**Calculated mean nearest-neighbour distance, work function, density of states near the Fermi level and surface energy for a set of films that contain yttrium**

For 11 films that contain yttrium, the mean nearest-neighbour distance, work function, density of states near the Fermi level and surface energy were computed with r2SCAN in the unnamed plane-wave code. The table shows them.

| crystal | crystal structure | film | mean nearest-neighbour distance (Å) | work function (eV) | DOS within 0.2 eV of the Fermi level (states/eV per atom) | surface energy (J/m²) |
|---|---|---|---|---|---|---|
| YB6(111) | Pm-3m | 9.3 Å | 1.7986 | 4.26 | 0.07 | 1.392 |
| YTaC2(11-20) | R-3m | 6.5 Å | 2.1360 | 2.85 | 0.13 | 2.368 |
| Y2BiO2(100) | I4/mmm | 9.7 Å | 2.3914 | 2.88 | 0.18 | 1.048 |
| YCu2Si2(100) | I4/mmm | 3.9 Å | 2.4511 | 4.02 | 0.33 | 1.698 |
| YNbBe2Si2(11-20) | P-3m1 | 5.6 Å | 2.4024 | 4.30 | 0.47 | 1.807 |
| YCu2(100) | Imma | 8.5 Å | 2.5720 | 3.67 | 0.59 | 1.436 |
| YPt2Ge2(110) | P4/nmm | 6.3 Å | 2.5805 | 4.32 | 0.60 | 1.200 |
| Y2ZnPt(110) | P4/mmm | 7.5 Å | 2.9562 | 3.43 | 0.68 | 1.179 |
| YCu(110) | CsCl type | 9.7 Å | 2.8239 | 3.23 | 0.83 | 1.174 |
| Ba2YCu3O6(101) | P4/mmm | 3.7 Å | 2.0009 | 3.73 | 0.95 | 0.998 |
| LaY(11-20) | R3m | 7.4 Å | 3.4928 | 2.81 | 1.50 | 0.931 |

As a tendency, a higher density of states near the Fermi level goes with a larger mean nearest-neighbour distance. Ba2YCu3O6(101) and YCu2Si2(100) go against this. The density of states near the Fermi level of Ba2YCu3O6(101) is higher (0.95 states/eV per atom against 0.33 states/eV per atom), but its mean nearest-neighbour distance is smaller (2.0009 Å against 2.4511 Å). The mean nearest-neighbour distance is largest for LaY(11-20) (3.4928 Å) and smallest for YB6(111) (1.7986 Å).